Surface energy, work function and mean nearest-neighbour distance for films with (100) faces that contain nitrogen

Set: 12 films with (100) faces that contain nitrogen. Quantities: surface energy, work function and mean nearest-neighbour distance. Source: PBEsol calculations in VASP.

| crystal | crystal structure | film | surface energy (J/m²) | work function (eV) | mean nearest-neighbour distance (Å) |
|---|---|---|---|---|---|
| AlSnBrN2(100) | I-4m2 | 3.7 Å | 0.37 | 5.03 | 1.9467 |
| ZrTi5N6(100) | C2/m | 19.2 Å | 1.75 | 3.05 | 2.0835 |
| Hf2TiN3(100) | C2/m | 19.9 Å | 1.82 | 2.59 | 2.1568 |
| Ti2VMoN2(100) | Imm2 | 4.0 Å | 2.03 | 3.57 | 1.9722 |
| Zr5C2N3(100) | C2/m | 10.9 Å | 2.11 | 2.61 | 2.1873 |
| P3N5(100) | Imm2 | 3.9 Å | 2.73 | 5.02 | 1.5813 |
| Ti2Mo2CN3(100) | Imm2 | 7.2 Å | 2.87 | 3.78 | 2.0492 |
| Hf5NbN6(100) | C2/m | 4.7 Å | 3.06 | 3.74 | 2.1637 |
| Sc4InN5(100) | C2/m | 13.8 Å | 3.33 | 3.45 | 2.1227 |
| TaVN2(100) | Imm2 | 5.7 Å | 3.39 | 4.28 | 2.0140 |
| TaNbN2(100) | Imm2 | 5.8 Å | 3.52 | 4.81 | 2.0657 |
| Ti3CN2(100) | C2/m | 9.0 Å | 3.56 | 3.73 | 2.0390 |

The mean nearest-neighbour distance is largest for Zr5C2N3(100) and smallest for P3N5(100). The two values are 2.1873 Å and 1.5813 Å. A larger mean nearest-neighbour distance usually goes with a smaller work function in this table. TaNbN2(100) goes against this. Its mean nearest-neighbour distance is larger than that of Ti2VMoN2(100) (2.0657 Å against 1.9722 Å). Yet its work function is larger (4.81 eV against 3.57 eV). Mean nearest-neighbour distance: 2.0835 Å for ZrTi5N6(100), 2.0657 Å for TaNbN2(100). Work function: 3.05 eV and 4.81 eV. Close in the first, clearly apart in the second.